## Values of density of states near the Fermi level, surface energy and mean nearest-neighbour distance for films with (0001) faces

This table contains calculated density of states near the Fermi level, surface energy and mean nearest-neighbour distance for 14 films with (0001) faces. Method: PBEsol. Code: VASP.

```
crystal       crystal structure    film  DOS within 0.2 eV of the Fermi level (states/eV per atom)  surface energy (J/m²)  mean nearest-neighbour distance (Å)
Ru(0001)                    hcp  17.0 Å                                                       0.97                    3.0                                2.600
Zr3CN(0001)                 R-3   5.3 Å                                                       0.78                    3.0                                2.116
Co(0001)                    hcp   6.0 Å                                                       1.17                    2.6                                2.407
NbSi2(0001)              P6_422  17.5 Å                                                       0.60                    2.5                                2.566
Rh(0001)                    hcp  17.5 Å                                                       1.72                    2.4                                2.643
Ni(0001)                    hcp  16.1 Å                                                       2.01                    2.2                                2.437
Ti(0001)                    hcp   9.2 Å                                                       1.67                    2.2                                2.704
Ti3Pb(0001)            P6_3/mmc   4.7 Å                                                       1.98                    1.5                                2.739
YAl3(0001)             P6_3/mmc   6.8 Å                                                       0.47                    1.3                                2.816
In3Ni2(0001)              P-3m1  21.1 Å                                                       0.33                    1.2                                2.618
Pr(0001)                    hcp   5.6 Å                                                       6.24                    1.0                                3.106
Ag(0001)                    hcp  21.1 Å                                                       0.31                    1.0                                2.861
Au(0001)               P6_3/mmc  16.8 Å                                                       0.31                    1.0                                2.866
Pb(0001)                    hcp  14.6 Å                                                       0.67                    0.4                                3.416
```

- Crystals with a higher surface energy tend to have a smaller mean nearest-neighbour distance.
- Counter to this, Ru(0001) combines a higher surface energy than Ni(0001) (3.0 J/m² against 2.2 J/m²) with a larger mean nearest-neighbour distance (2.600 Å against 2.437 Å).
- The mean nearest-neighbour distance is largest for Pb(0001) and smallest for Zr3CN(0001), at 3.416 Å and 2.116 Å respectively.